# Density of states near the Fermi level, work function and mean nearest-neighbour distance of films that contain nickel

Calculated density of states near the Fermi level, work function and mean nearest-neighbour distance of 8 films that contain nickel (optB88-vdW, SIESTA).

| crystal | crystal structure | film | DOS within 0.2 eV of the Fermi level (states/eV per atom) | work function (eV) | mean nearest-neighbour distance (Å) |
|---|---|---|---|---|---|
| Ni2Pt4Mo3(001) | – | 12 Å, Ni at the surface | 1.1 | 4.9 | 2.64 |
| CoNiCu(010) | Imm2 | 8.8 Å | 1.3 | 4.7 | 2.45 |
| NiCu5(010) | – | 11 Å, Cu at the surface | 0.4 | 4.6 | 2.50 |
| CoNi(10-10) | R-3m | 4.9 Å | 1.4 | 4.4 | 2.40 |
| Fe2NiCu3(010) | – | 11 Å, Fe at the surface | 0.8 | 4.4 | 2.50 |
| Ni3Sn4(110) | C2/m | 7.6 Å | 0.7 | 4.4 | 2.57 |
| NiCu3Ag2(010) | – | 11 Å, Ag at the surface | 0.4 | 4.4 | 2.57 |
| NiCu(11-20) | R-3m | 3.7 Å | 1.6 | 4.3 | 2.41 |

As the density of states near the Fermi level rises, the mean nearest-neighbour distance mostly falls. Compared with NiCu5(010), Ni2Pt4Mo3(001) has the higher density of states near the Fermi level (1.1 states/eV per atom against 0.4 states/eV per atom), yet its mean nearest-neighbour distance of 2.64 Å is larger than the 2.50 Å of NiCu5(010).